## Calculated band gap, ionisation energy and electron affinity for films that contain calcium

For this table we calculated the band gap, ionisation energy and electron affinity of 6 films that contain calcium, using LAK as implemented in VASP. Structure relaxation was done in an earlier step, using PBE.

```
crystal          crystal structure                     film  band gap (eV)  ionisation energy (eV)  electron affinity (eV)
CaMgF4(010)                   Cmmm                   10.7 Å          6.128                     8.5                     2.4
CaBr2(001)                       –  11 Å, Ca at the surface          4.716                     6.8                     2.0
CaMgC4(010)                     Cm                    7.4 Å          3.341                     6.3                     3.0
Ca3Pb2Br10(001)                  –  11 Å, Pb at the surface          3.441                     6.5                     3.0
CaGaGeH(11-20)                P3m1                    6.2 Å          0.570                     4.2                     3.7
CaPbO2(100)                   Pmma                    4.9 Å          2.458                     3.8                     1.4
```

At the upper end of the band gap range is CaMgF4(010), with 6.128 eV. At the lower end is CaGaGeH(11-20), with 0.570 eV. There is a general trend in the table for the band gap to be larger where the ionisation energy is higher. The trend does not hold for CaGaGeH(11-20) and CaPbO2(100). CaGaGeH(11-20) has a higher ionisation energy than CaPbO2(100) (4.2 eV and 3.8 eV). Its band gap of 0.570 eV is still smaller than the 2.458 eV of CaPbO2(100).